Table of net spin moments per atom for crystals of space group P-6m2

The net spin moments per atom in this table belong to 11 crystals of space group P-6m2 and result from calculations with LAK in VASP 6.6.1. You start from structures that were already relaxed with PBE+D3(BJ). You do not need a calculation for the mean atomic mass, since the formula already gives it.

| crystal | net moment per atom (μB) | mean atomic mass (u) |
|---|---|---|
| MnCdAsCl | 1.250 | 69 |
| TaMnS4 | 0.581 | 61 |
| VBi2SbI2 | 0.523 | 141 |
| TaFeS4 | 0.324 | 61 |
| ReTeS | 0.287 | 115 |
| VSbAs2I2 | 0.175 | 96 |
| VWSe4 | 0.164 | 92 |
| TaVS4 | 0.158 | 60 |
| VSbAs2Br2 | 0.138 | 80 |
| VSbAs2Cl2 | 0.123 | 66 |
| MoAsF | 0.074 | 63 |

If you sort by net spin moment per atom, the mean atomic masses come out with no clear pattern.